## Crystals of three elements: minimum direct gap and effective hole mass

For 8 crystals of three elements, the table reports the minimum direct gap and effective hole mass, computed at the SCAN level in VASP. The geometries used here were obtained from an earlier relaxation with r2SCAN.

| crystal | structure | minimum direct gap (eV) | hole mass (mₑ) |
|---|---|---|---|
| RbAgSe | half-Heusler | 0.68 | 0.400 |
| Rb2SnAs2 | Ibam | 1.36 | 1.173 |
| K3TaO8 | I-42m | 3.94 | 3.909 |
| Cs2PdF6 | Fm-3m | 3.00 | 5.180 |
| Cs3HF2 | Immm | 3.77 | 1.830 |
| Zn4Te3Se | I-42m | 1.51 | 0.220 |
| Al5B2As7 | R3m | 0.68 | 0.219 |
| TaGaO4 | C2/m | 4.85 | 2.670 |

Across the table, the effective hole mass mostly rises with the minimum direct gap, though not in every case. One case that departs from this is TaGaO4, whose minimum direct gap of 4.85 eV exceeds the 3.00 eV of Cs2PdF6, while its effective hole mass of 2.670 mₑ is smaller than the 5.180 mₑ of Cs2PdF6.